The table holds density of states near the Fermi level, work function and mean nearest-neighbour distance for 10 films with (110) faces. The values come from PBEsol calculations run in GPAW.

```
crystal        crystal structure                     film  DOS within 0.2 eV of the Fermi level (states/eV per atom)  work function (eV)  mean nearest-neighbour distance (Å)
CoSi2(110)              fluorite                    3.8 Å                                                        0.6                4.85                                 2.27
Ni(110)                      fcc                    7.3 Å                                                        1.7                4.59                                 2.37
Fe(110)                      bcc                   17.7 Å                                                        1.0                4.97                                 2.42
TiNbRu2(110)              P4/mmm                    4.3 Å                                                        0.9                4.43                                 2.55
MoSiGe(110)                 I4mm                    9.2 Å                                                        0.5                4.32                                 2.55
Li2GaAu(110)               F-43m                    8.7 Å                                                        0.3                3.93                                 2.61
In4Cu(110)                  Ccce                    5.4 Å                                                        0.5                4.19                                 2.64
MnAlAu2(110)             Heusler                    4.4 Å                                                        0.5                4.61                                 2.69
InAg(110)                      –  10 Å, Ag at the surface                                                        0.3                4.27                                 2.80
NaInPtPb(110)              F-43m                    4.9 Å                                                        0.4                3.13                                 2.82
```

Crystals with a higher density of states near the Fermi level mostly have a smaller mean nearest-neighbour distance. An exception: Fe(110), with density of states near the Fermi level 1.0 states/eV per atom, has a mean nearest-neighbour distance of 2.42 Å, while CoSi2(110), with density of states near the Fermi level 0.6 states/eV per atom, has 2.27 Å. So Fe(110) has the higher density of states near the Fermi level, but its mean nearest-neighbour distance is larger.